The minimum direct gaps of 11 crystals that contain oxygen were computed with Quantum ESPRESSO 7.5, using LDA, and are shown in the following table. Structural relaxation was done beforehand, with HSE06. Unlike the other columns, the mean atomic mass is taken from the formula, not from the calculations.

| crystal | minimum direct gap (eV) | mean atomic mass (u) |
|---|---|---|
| ZrAl2PbO6 (R32) | 2.876 | 44.84 |
| Al2O3 (R-3c) | 6.216 | 20.39 |
| Sr2TaAlO6 (Fm-3m) | 3.635 | 47.92 |
| AlHgNO (Pmma) | 1.834 | 64.39 |
| MgTiO3 (R3c) | 3.653 | 24.03 |
| SrHf2PbO6 (Imm2) | 3.634 | 74.78 |
| K3SbO4 (P-43n) | 2.659 | 37.88 |
| YTaO4 (C2/c) | 4.198 | 55.64 |
| V2Zn2O7 (C2/m) | 2.608 | 31.33 |
| ZrO2 (P4_2/nmc) | 4.088 | 41.07 |
| BaZrAl2O6 (R32) | 3.143 | 37.85 |

The minimum direct gap does not follow the mean atomic mass in any clear way here. The largest minimum direct gap in the table belongs to Al2O3, at 6.216 eV. The smallest belongs to AlHgNO, at 1.834 eV.